**Calculated band gaps of crystals that contain oxygen**

Calculated values of band gaps for 9 crystals that contain oxygen are collected in the table. The calculations used r2SCAN in GPAW. The mean atomic mass is not a result of the calculations but follows directly from the formula.

| crystal | mean atomic mass (u) | band gap (eV) |
|---|---|---|
| LaTaPb2O6 (P4/mmm) | 83.0 | 0.3 |
| Ba2WPbO6 (I4/m) | 76.2 | 2.3 |
| Hf2InAgO6 (I-42m) | 67.6 | 1.5 |
| InWO4 (Cmmm) | 60.4 | 0.0 |
| Sr2ZrNbO6 (I4/m) | 45.5 | 0.0 |
| K2HfMoO6 (P4/mmm) | 44.9 | 0.0 |
| ZnO (CsCl type) | 40.7 | 0.0 |
| Mg2SiSnO6 (R3) | 29.1 | 4.4 |
| MgV2O6 (C2/m) | 24.7 | 2.9 |

The band gap does not follow the mean atomic mass in any clear way across these crystals.